Minimum direct gaps for a set of crystals that contain aluminium

The table below lists the minimum direct gaps of 9 crystals that contain aluminium, as calculated with optB88-vdW in SIESTA 5.4.2. The geometries were taken from an earlier relaxation with r2SCAN. The values of the mean atomic mass follow directly from the chemical formula and are not calculated results.

| crystal | structure | minimum direct gap (eV) | mean atomic mass (u) |
|---|---|---|---|
| ZnAlGaS4 | I-4 | 3.1 | 41.5 |
| LuSc2AlO6 | P-6m2 | 3.5 | 38.8 |
| AlIn2As3 | I-4m2 | 0.3 | 80.2 |
| MgAl2O4 | spinel | 5.5 | 20.3 |
| Al2In4SbP5 | Cm | 0.2 | 65.8 |
| Sc3AlN4 | C2/m | 1.4 | 27.2 |
| YScAlN3 | C2/m | 1.2 | 33.8 |
| LaScAl2O6 | Imm2 | 3.7 | 33.4 |
| ScAl2InN4 | P2/m | 1.9 | 33.7 |

As a rule, the crystals with the higher mean atomic mass are those with the smaller minimum direct gap. LuSc2AlO6 and Sc3AlN4 run against this tendency. Although LuSc2AlO6 has the higher mean atomic mass (38.8 u, compared with 27.2 u for Sc3AlN4), its minimum direct gap of 3.5 eV is larger than the 1.4 eV of Sc3AlN4. The tendency is also not followed by ZnAlGaS4 and YScAlN3. For ZnAlGaS4, the mean atomic mass (41.5 u) is higher than for YScAlN3 (33.8 u), but the minimum direct gap (3.1 eV) is larger than for YScAlN3 (1.2 eV). YScAlN3 and LaScAl2O6 have nearly the same mean atomic mass (33.8 u and 33.4 u), but clearly different values of the minimum direct gap (1.2 eV and 3.7 eV). For the 3 crystals that contain oxygen, the mean minimum direct gap is 4.2 eV. For the remaining crystals it is 1.4 eV.